## Table of density of states near the Fermi level and work function for films with (110) faces

The table covers 15 films with (110) faces. Their density of states near the Fermi level and work function were not measured but calculated, using LDA as implemented in SIESTA 5.4.2.

| crystal | crystal structure | film | DOS within 0.2 eV of the Fermi level (states/eV per atom) | work function (eV) |
|---|---|---|---|---|
| FeSi2(110) | fluorite | 7.6 Å | 0.70 | 4.9 |
| MnNi2Sb(110) | Heusler | 4.2 Å | 0.81 | 4.5 |
| AlRh(110) | – | 8 Å, Al at the surface | 0.40 | 4.9 |
| TiRu(110) | CsCl type | 12.8 Å | 0.61 | 4.4 |
| TaC(110) | zinc blende | 11.8 Å | 0.40 | 4.1 |
| Fe3Ni5Cu2(110) | – | 9 Å, Cu at the surface | 0.82 | 4.8 |
| MnCoNi2(110) | Pmmm | 5.9 Å | 1.50 | 5.1 |
| Zn2GaNi4Si(110) | – | 8 Å, Si at the surface | 0.58 | 4.7 |
| Mg3Ni2O5(110) | – | 7 Å, Ni at the surface | 0.68 | 5.8 |
| Ga6Cu5Pt4(110) | – | 10 Å, Pt at the surface | 0.46 | 5.3 |
| Co2NiSi6(110) | Immm | 12.2 Å | 0.31 | 5.1 |
| Li(110) | – | 7 Å, Li at the surface | 0.53 | 2.7 |
| ZnGaNi2(110) | – | 8 Å, Ga at the surface | 0.50 | 4.8 |
| FeNi(110) | P4/mmm | 5.2 Å | 1.03 | 4.6 |
| Al5Fe2Ni7(110) | – | 14 Å, Fe at the surface | 0.70 | 4.7 |

The table showed no evident trend linking the work function to the density of states near the Fermi level. At the two ends of the range of density of states near the Fermi level stood MnCoNi2(110) with 1.50 states/eV per atom and Co2NiSi6(110) with 0.31 states/eV per atom.